This memo covers 11 crystals of space group Pm-3m. Their band gaps come from G0W0@PBEsol calculations run in VASP and are given in the table that follows. Structural relaxation was done separately, with PBEsol, ahead of the calculations reported here. Unlike the other columns, the mean atomic mass needs no calculation, since the formula alone determines it.

```
crystal	band gap (eV)	mean atomic mass (u)
Na3LiF4	11.05	18.99
NaLi3Br4	6.96	45.43
Na4Br3Cl	6.93	45.89
KNa3H4	5.14	14.01
Na3ClO	4.13	24.08
Sr4SeS3	3.65	65.70
Sr3MgO4	3.63	43.90
Ca3PCl3	3.38	36.79
Mg3CdO4	2.85	31.17
K3IO	2.32	52.04
Ga3AlN4	2.04	36.52
```

The band gap spans a range from 2.04 eV for Ga3AlN4 up to 11.05 eV for Na3LiF4. Knowing the mean atomic mass of a crystal in this set does not tell you much about its band gap. Group the rows into the 5 crystals that contain sodium and the rest. The first group has a mean band gap of 6.84 eV, the second a mean of 2.98 eV.